**Calculated Grüneisen parameter, mean nearest-neighbour distance, linear thermal expansion coefficient at 300 K and elastic constant C12: crystals of space group I4/mmm**

The table below lists the Grüneisen parameter, mean nearest-neighbour distance, linear thermal expansion coefficient at 300 K and elastic constant C12 of 8 crystals of space group I4/mmm, calculated with PET-OMAD-S in UPET.

```
crystal,Grüneisen parameter at 300 K,mean nearest-neighbour distance (Å),linear thermal expansion at 300 K (×10⁻⁶/K),C12 (GPa)
HfTi2C3,1.5,2.131,5.60,169.64
LaNi2B2C,2.2,1.887,13.01,124.63
ScCu2Si2,1.7,2.420,11.80,69.40
HfAu2,2.4,2.871,11.24,172.26
SrAu2Si2,2.3,2.640,16.52,45.72
Al3Ru2,1.7,2.535,8.83,142.03
BaMg2Si2,1.3,2.772,14.91,18.90
LuAg2,1.9,2.945,14.79,85.26
```

The elastic constant C12 and the linear thermal expansion coefficient at 300 K tend to move in opposite directions in this table, although not every pair of crystals follows the pattern. LaNi2B2C and ScCu2Si2 go against this tendency. The elastic constant C12 is 124.63 GPa for LaNi2B2C and 69.40 GPa for ScCu2Si2, so it is higher for LaNi2B2C, but the linear thermal expansion coefficient at 300 K of LaNi2B2C is larger: 13.01 ×10⁻⁶/K compared with 11.80 ×10⁻⁶/K. Averaged over the 3 crystals that contain silicon, the elastic constant C12 comes to 44.67 GPa. The other crystals average 138.76 GPa.